### Computed mean nearest-neighbour distance, formation energy and density of selected crystals of two elements

The mean nearest-neighbour distance, formation energy and density in this table were calculated for 7 crystals of two elements with PET-MAD-S 1.6. The calculations were run in UPET. The mean atomic mass is taken from the formula of each crystal, not from the calculations.

```
crystal          mean nearest-neighbour distance (Å)  formation energy (eV/atom)  density (g/cm³)  mean atomic mass (u)
Pt2Mo (Immm)                                  2.7322                      -0.381            17.77                 162.0
AlAg8 (I4/mmm)                                2.8599                      -0.001             9.57                  98.9
SrPb (Cmcm)                                   3.3101                      -0.728             6.66                 147.4
Ti3Ag (Imm2)                                  2.7799                       0.096             6.10                  62.9
Al4Ag3 (Amm2)                                 2.7041                       0.059             6.09                  61.6
ZrTi (P-3m1)                                  2.9592                       0.063             5.61                  69.5
AlSb (wurtzite)                               2.6752                      -0.256             4.18                  74.4
```

Of all entries, SrPb has the lowest formation energy at -0.728 eV/atom, and Ti3Ag the highest at 0.096 eV/atom. Where the formation energy is higher, the mean atomic mass is mostly lower. Pt2Mo goes against this trend. Its formation energy is higher than that of SrPb, -0.381 eV/atom against -0.728 eV/atom. Yet its mean atomic mass is higher, 162.0 u against 147.4 u.